For a first look at crystals that contain lithium, the table shows the refractive index and isotopically pure lattice thermal conductivity at 300 K of 8 of them, as calculated with PBEsol in VASP.

| crystal | structure | long-wavelength refractive index | lattice thermal conductivity at 300 K, single isotopes (W/(m K)) |
|---|---|---|---|
| Li6PIO5 | F-43m | 1.78 | 4.64 |
| LiAlGeO4 | I-4 | 1.69 | 11.08 |
| KLiSe | P4/nmm | 2.03 | 3.70 |
| LiSnBO4 | I-4 | 1.86 | 8.57 |
| Li8PbO6 | R-3 | 1.92 | 3.63 |
| LiMgP | half-Heusler | 2.65 | 11.40 |
| NaLi2P | Heusler | 2.63 | 2.67 |
| NaLi2As | Heusler | 2.82 | 4.72 |

Knowing the isotopically pure lattice thermal conductivity at 300 K of a crystal here does not tell you much about its refractive index. Li6PIO5 and NaLi2As are close in isotopically pure lattice thermal conductivity at 300 K, 4.64 W/(m K) against 4.72 W/(m K), yet they differ clearly in refractive index, 1.78 against 2.82. The highest refractive index belongs to NaLi2As (2.82), and the lowest to LiAlGeO4 (1.69).

These results don't tell us which crystals can be made in practice. Some of the crystals here exist only on paper.